Here are volume per atom, band gap and density for 11 crystals of space group P-42m. The calculations used PBEsol and were carried out in the unnamed code.

```
crystal     volume per atom (Å³)  band gap (eV)  density (g/cm³)
InAuO                      19.66            0.0             9.23
ZrHf2TiO8                  10.66            3.4             8.10
InCuO                      16.86            0.0             6.38
LiTaCu2Te4                 27.62            1.0             6.20
Ga5InAs2N8                 12.80            0.0             5.88
LiTaCu2Se4                 24.15            1.5             5.42
Ga2FeSe4                   23.31            0.0             5.20
FeCu3Se2S2                 19.04            0.0             5.11
YAl2InN4                   13.29            1.3             4.90
Cu2ZnSnS4                  19.41            0.0             4.70
LiInO                      16.37            0.0             4.66
```

The band gap does not follow the density in any clear way here.